Computed band gap and lattice parameter a for crystals of space group Fd-3m

We calculate band gap and lattice parameter a for 9 crystals of space group Fd-3m with rev-vdW-DF2, running VASP, and list the results below.

```
crystal  band gap (eV)   a (Å)
MoO2              0.00   8.172
Sb2O3             2.92  11.100
Bi2O3             2.37  11.250
SnS2              0.99  10.408
CrS2              0.00   9.390
P2O3              4.10  10.992
As2O3             4.02  10.930
CrSe2             0.00   9.909
MnS2              0.00   9.426
```

The band gap and the lattice parameter a tend to rise together here: a larger band gap usually comes with a larger lattice parameter a. P2O3 and Bi2O3 do not fit the tendency. With the larger band gap (4.10 eV against 2.37 eV), P2O3 still has the smaller lattice parameter a (10.992 Å against 11.250 Å). Replacing one element by the next heavier member of its group changes the lattice parameter a without a consistent direction: P2O3 10.992 Å, As2O3 10.930 Å, Sb2O3 11.100 Å, Bi2O3 11.250 Å.